Calculated density of states at the Fermi level and mean nearest-neighbour distance of crystals that contain calcium

Consider the following 9 crystals that contain calcium. Their density of states at the Fermi level and mean nearest-neighbour distance were calculated using the unnamed plane-wave code at the r2SCAN level, and the results are given in the table.

| crystal | DOS at the Fermi level (states/eV per atom) | mean nearest-neighbour distance (Å) |
|---|---|---|
| CaZrSi2 (Amm2) | 0.43 | 2.6384 |
| CaRuO3 (cubic perovskite) | 0.22 | 2.1065 |
| CaCu5 (P6/mmm) | 0.39 | 2.5514 |
| Ca2TiRuO6 (I4/m) | 0.25 | 2.0417 |
| Ca2ZrNbO6 (I4/m) | 0.27 | 2.1144 |
| BaCaMn2O6 (P4/mmm) | 0.07 | 2.0626 |
| SrCaNb2O6 (P4/mmm) | 0.26 | 2.1738 |
| BaCaNb2O6 (P4/mmm) | 0.26 | 2.1752 |
| CaZrC4 (P-1) | 0.24 | 1.6608 |

The mean nearest-neighbour distance and the density of states at the Fermi level broadly rise together: the crystals with a larger mean nearest-neighbour distance are, for the most part, those with a higher density of states at the Fermi level. Compare CaRuO3 with Ca2TiRuO6. The mean nearest-neighbour distance of CaRuO3 is larger (2.1065 Å against 2.0417 Å), while its density of states at the Fermi level is lower (0.22 states/eV per atom against 0.25 states/eV per atom).